# Computed maximum gap near the Fermi level and change in volume per atom across zirconium-doped crystals

The table below lists the maximum gap near the Fermi level and change in volume per atom of 13 zirconium-doped crystals, all calculated with PBEsol in VASP.

```
crystal     crystal structure                                                              defect  max. gap near the Fermi level (eV)  change in volume (%)
Y3Sc2InN6                P3m1                                          Zr-doped, cell of 36 atoms                                0.34                 0.129
HfFe2MoSb2                R3m                                          Zr-doped, cell of 24 atoms                                0.37                 0.239
ZnO                  wurtzite                                          Zr-doped, cell of 36 atoms                                0.72                 3.329
BiFeO3                    R3c                                          Zr-doped, cell of 30 atoms                                0.82                -0.960
In2O3                    R-3c                                          Zr-doped, cell of 30 atoms                                1.14                 1.163
BaTi2PbO6                I4mm                                          Zr-doped, cell of 30 atoms                                1.90                 2.235
TaNbO5                   P2/m                                          Zr-doped, cell of 28 atoms                                2.01                 1.459
BaTiO3                    R3m  Zr-doped, +1% biaxial strain in the (0001) plane, cell of 35 atoms                                2.32                 0.736
Ba2HfTiO6               Fm-3m                                          Zr-doped, cell of 40 atoms                                2.36                 0.316
TiZn2O4                P4_322                                          Zr-doped, cell of 28 atoms                                2.41                 2.352
TaAlO4                 I4_1md                                          Zr-doped, cell of 36 atoms                                2.65                 1.082
RbYO2                    R-3m                                          Zr-doped, cell of 28 atoms                                3.60                -1.653
Na2TaNbO6                  R3                                          Zr-doped, cell of 40 atoms                                4.20                 1.077
```

As for the maximum gap near the Fermi level, the two ends of the range are marked by Zr-doped Na2TaNbO6 with 4.20 eV and by Zr-doped Y3Sc2InN6 with 0.34 eV. If you compare the maximum gap near the Fermi level with the change in volume per atom, you will not find a consistent pattern in this table. Grouping the crystals gives the following means for the maximum gap near the Fermi level: 2.95 eV for the 3 that contain tantalum, and 1.60 eV for the remainder.